I ran PBE+U calculations in VASP for 12 crystals that contain fluorine. The table gives their band gap on the k-point mesh and formation energy. Zero stands for any gap under 0.1 eV.

```json
[
  {"crystal": "Rb2CaMnF6 (P4/mmm)", "gap on the k-point mesh (eV)": 4.3, "formation energy (eV/atom)": -3.38},
  {"crystal": "K2CaFeF7 (Imma)", "gap on the k-point mesh (eV)": 4.1, "formation energy (eV/atom)": -3.29},
  {"crystal": "BaVCuF6 (P-31c)", "gap on the k-point mesh (eV)": 0.2, "formation energy (eV/atom)": -3.09},
  {"crystal": "SrInCoF7 (C2/c)", "gap on the k-point mesh (eV)": 2.6, "formation energy (eV/atom)": -3.07},
  {"crystal": "HfCoAgF7 (Cmcm)", "gap on the k-point mesh (eV)": 2.6, "formation energy (eV/atom)": -3.01},
  {"crystal": "BaNaNiF6 (P-31c)", "gap on the k-point mesh (eV)": 2.6, "formation energy (eV/atom)": -2.97},
  {"crystal": "Rb2MnFeF8 (P2_1/c)", "gap on the k-point mesh (eV)": 2.1, "formation energy (eV/atom)": -2.90},
  {"crystal": "V2Fe2O3F9 (P1)", "gap on the k-point mesh (eV)": 1.2, "formation energy (eV/atom)": -2.61},
  {"crystal": "LiMnAgF4 (P4_122)", "gap on the k-point mesh (eV)": 2.0, "formation energy (eV/atom)": -2.49},
  {"crystal": "CsCoCuF5 (C2/c)", "gap on the k-point mesh (eV)": 0.9, "formation energy (eV/atom)": -2.37},
  {"crystal": "VSO4F (Pnma)", "gap on the k-point mesh (eV)": 1.8, "formation energy (eV/atom)": -2.31},
  {"crystal": "MnCoAgF6 (P321)", "gap on the k-point mesh (eV)": 0.1, "formation energy (eV/atom)": -2.23}
]
```

The largest band gap on the k-point mesh belongs to Rb2CaMnF6, with 4.3 eV. The smallest belongs to MnCoAgF6, with 0.1 eV. Band gap on the k-point mesh and formation energy mostly move in opposite directions. Where the band gap on the k-point mesh is larger, the formation energy is usually lower. Compare Rb2MnFeF8 with BaVCuF6. Rb2MnFeF8 has the larger band gap on the k-point mesh of the two, 2.1 eV against 0.2 eV. Its formation energy is still higher, -2.90 eV/atom against -3.09 eV/atom.